### Calculated volume per atom and minimum direct gap for crystals that contain oxygen

The values in the table are computed ones: the volume per atom and minimum direct gap of 13 crystals that contain oxygen, from PBE+U runs in SIESTA.

```
crystal           volume per atom (Å³)  minimum direct gap (eV)
TiRuO3 (Cc)                     10.608                    0.815
TaVO5 (C2/m)                    13.117                    1.163
TaNbO5 (C2/m)                   14.122                    1.677
LiCoSeO (R3m)                   12.880                    1.728
TiGe2S2O4 (P1)                  18.228                    2.336
Mg2CrSeO8 (Amm2)                12.784                    2.603
Nb2O5 (C2/m)                    14.344                    2.677
ScTaO4 (P-4m2)                  10.793                    2.848
LaCuO2 (R-3m)                   18.645                    3.130
Li2H2SO (Pm)                    11.424                    3.465
Ti2GeO6 (C222)                  19.636                    3.776
SrCaHf2O6 (Imm2)                13.580                    4.101
ZnCO3 (R-3c)                     9.743                    4.737
```

Knowing the volume per atom of a crystal in this table tells you little about its minimum direct gap. Among these crystals, ZnCO3 has the smallest volume per atom, 9.743 Å³, while Ti2GeO6 has the largest volume per atom, 19.636 Å³. Of the crystals in the table, 3 contain titanium. Their mean volume per atom is 16.157 Å³, while the others have a mean of 13.143 Å³.

Calculations of this kind do not tell us whether all of these crystals can actually be made. Some of them exist only on paper.